The table lists 11 crystals of space group I-4m2 with their maximum zone-centre phonon frequency without LO shift, formation energy and volume per atom. All values were calculated with PBE in the unnamed plane-wave code.

| crystal | max. phonon at Γ, no LO shift (cm⁻¹) | formation energy (eV/atom) | volume per atom (Å³) |
|---|---|---|---|
| Tl5BiSb4 | 129 | 0.15 | 40.0 |
| In5BiSb4 | 168 | −0.09 | 37.2 |
| Al5BiSb4 | 323 | −0.12 | 30.7 |
| Ga5BiSb4 | 211 | −0.12 | 30.7 |
| TiSi2C3 | 809 | −0.13 | 11.4 |
| PbBi2Te4 | 101 | −0.16 | 37.2 |
| GeBiSbSe4 | 132 | −0.19 | 27.4 |
| GaIn4As5 | 233 | −0.25 | 28.4 |
| Cd2PbSe2S | 228 | −0.52 | 31.7 |
| KInF4 | 501 | −2.49 | 18.1 |
| NaGaF4 | 587 | −2.57 | 14.1 |

Crystals with a higher maximum zone-centre phonon frequency without LO shift mostly have a smaller volume per atom. Cd2PbSe2S and GeBiSbSe4 go against this. Cd2PbSe2S has a higher maximum zone-centre phonon frequency without LO shift (228 cm⁻¹ against 132 cm⁻¹), yet its volume per atom is larger (31.7 Å³ against 27.4 Å³).